Computed outward shift of the neighbours, maximum shift of a host atom and defect formation energy of point defects in crystals that contain aluminium

Gathered in the table are 9 point defects in crystals that contain aluminium, together with their outward shift of the neighbours, maximum shift of a host atom and defect formation energy as calculated with VASP using PBEsol.

<table>
<tr><th>crystal</th><th>crystal structure</th><th>defect</th><th>mean outward shift of neighbours (Å)</th><th>max. shift of a host atom (Å)</th><th>defect formation energy (eV)</th></tr>
<tr><td>Al3NiCuPt</td><td>I4/mmm</td><td>Al-on-Cu antisite, cell of 24 atoms</td><td>0.033</td><td>0.113</td><td>0.910</td></tr>
<tr><td>Al5GaP6</td><td>P3m1</td><td>Al-on-P antisite (site 5 of 6), cell of 36 atoms</td><td>0.124</td><td>0.241</td><td>3.338</td></tr>
<tr><td>Ti2AlC</td><td>P6_3/mmc</td><td>Ti-on-Al antisite, cell of 32 atoms</td><td>0.003</td><td>0.033</td><td>1.286</td></tr>
<tr><td>Zr6Al16Co7</td><td>Fm-3m</td><td>Co vacancy (site 1 of 2), cell of 28 atoms</td><td>0.011</td><td>0.035</td><td>1.823</td></tr>
<tr><td>Ti5AlSiC3</td><td>R3m</td><td>Al-on-Si antisite, cell of 40 atoms</td><td>0.045</td><td>0.054</td><td>0.596</td></tr>
<tr><td>Y4AlInN6</td><td>P3m1</td><td>Y vacancy (site 1 of 4), cell of 35 atoms</td><td>0.182</td><td>0.189</td><td>9.056</td></tr>
<tr><td>Al2CoRu</td><td>P4/mmm</td><td>Ru vacancy, cell of 31 atoms</td><td>-0.013</td><td>0.023</td><td>1.713</td></tr>
<tr><td>Al3Ga2In2P7</td><td>I-4m2</td><td>Al-on-Ga antisite, cell of 28 atoms</td><td>0.004</td><td>0.005</td><td>-0.340</td></tr>
<tr><td>TiAl6W</td><td>C2/m</td><td>Ti-on-Al antisite (next to 8 Al, 2 Ti and 2 W), cell of 24 atoms</td><td>0.006</td><td>0.109</td><td>0.032</td></tr>
</table>

Taken together, the entries show the outward shift of the neighbours growing with the maximum shift of a host atom in most cases, so that a larger maximum shift of a host atom mostly goes with a larger outward shift of the neighbours. One pair that goes against it is the Al-on-Cu antisite in Al3NiCuPt and the Al-on-Si antisite in Ti5AlSiC3. Although the Al-on-Cu antisite in Al3NiCuPt has the larger maximum shift of a host atom, 0.113 Å compared with 0.054 Å, its outward shift of the neighbours of 0.033 Å is smaller than the 0.045 Å of the Al-on-Si antisite in Ti5AlSiC3. The maximum shift of a host atom spans the range from 0.005 Å for the Al-on-Ga antisite in Al3Ga2In2P7 to 0.241 Å for the Al-on-P antisite in Al5GaP6.

Throughout, the defects are taken to be neutral, and their energies are referred to the pure elements with which atoms are exchanged.